### Sheets that contain arsenic: band gap and layer spacing

Below are 7 sheets that contain arsenic with their band gap and layer spacing, all calculated with rVV10 using the unnamed plane-wave code.

| crystal | form | band gap (eV) | layer spacing (Å) |
|---|---|---|---|
| Sn2AsPCl2 | 3 layers | 0.000 | 6.393 |
| GaAsP2Se6 | 2 layers | 0.682 | 6.668 |
| Ge3As2P | 2 layers | 0.747 | 6.730 |
| Cd2AsPSe6 | 2 layers | 0.829 | 6.742 |
| Ga2AsI | 2 layers | 0.000 | 7.596 |
| As2Te2S | parallel, Te over As | 0.714 | 9.858 |
| PbAs2Te2Se2 | 2 layers | 0.420 | 13.457 |

Of these, PbAs2Te2Se2 has the largest layer spacing (13.457 Å) and Sn2AsPCl2 the smallest layer spacing (6.393 Å). The layer spacing gives no clear guide to the band gap here. Averaged over the 4 crystals that contain phosphorus, the layer spacing is 6.633 Å, against 10.304 Å for the others.